Band gaps across crystals of three elements

This table gives band gaps for 10 crystals of three elements. Calculations done in Quantum ESPRESSO 7.5 at the r2SCAN level. Geometry came from an earlier relaxation with r2SCAN+D3(BJ), not with the method used here. Mean atomic mass was taken from the chemical formula. No calculation involved.

| crystal | mean atomic mass (u) | band gap (eV) |
|---|---|---|
| BeIBr (Ima2) | 71.9 | 5.146 |
| ScHO2 (Cmc2_1) | 19.5 | 5.076 |
| ZrHfCl8 (P2) | 55.3 | 4.038 |
| MgAu2F12 (P-4m2) | 43.1 | 1.728 |
| ZrTiI8 (C2) | 115.4 | 1.371 |
| MgAg2F12 (P-4m2) | 31.2 | 0.962 |
| VMo3S8 (Pmm2) | 49.6 | 0.000 |
| ReMo3S8 (Pmm2) | 60.9 | 0.000 |
| TaWS4 (P-6m2) | 82.2 | 0.000 |
| VW3S8 (Pmm2) | 71.6 | 0.000 |

Sorting by mean atomic mass says little about band gap here. BeIBr and VW3S8 barely differ in mean atomic mass (71.9 u, 71.6 u). In band gap they are well apart (5.146 eV, 0.000 eV). The 4 crystals that contain sulfur average 0.000 eV in band gap. The others average 3.054 eV.